For 8 point defects in crystals that contain iron I calculated the maximum shift of a host atom and outward shift of the neighbours with MEAM, using LAMMPS. The results are in the table below.

```
crystal  crystal structure                                                                 defect  max. shift of a host atom (Å)  mean outward shift of neighbours (Å)
FeNi                P4/mmm  Fe vacancy, −4.5% biaxial strain in the (001) plane, cell of 31 atoms                          0.289                                -0.073
Al3Fe5               Im-3m                            Fe vacancy (next to 8 Fe), cell of 31 atoms                          0.114                                -0.114
FeCo4               I4/mmm                   Co vacancy (next to 8 Co and 4 Fe), cell of 24 atoms                          0.027                                -0.018
FePt                P4/mmm                                    Fe-on-Pt antisite, cell of 32 atoms                          0.018                                -0.015
FeCo                  R-3m                                           Co vacancy, cell of 31 atoms                          0.016                                -0.009
MnFeNi6              Fm-3m                                    Ni-on-Fe antisite, cell of 32 atoms                          0.015                                -0.015
FePd3           Cu3Au type                                    Pd-on-Fe antisite, cell of 32 atoms                          0.006                                 0.001
AlFe3           Cu3Au type                                    Fe-on-Al antisite, cell of 32 atoms                          0.001                                 0.000
```

Outward shift of the neighbours ranges from -0.114 Å for the Fe vacancy in Al3Fe5 up to 0.001 Å for the Pd-on-Fe antisite in FePd3. Sorting by maximum shift of a host atom puts the crystals roughly, but not exactly, in order of falling outward shift of the neighbours. One exception is the Fe vacancy in FeNi: its maximum shift of a host atom is larger than that of the Fe vacancy in Al3Fe5 (0.289 Å against 0.114 Å), yet its outward shift of the neighbours is larger (-0.073 Å against -0.114 Å).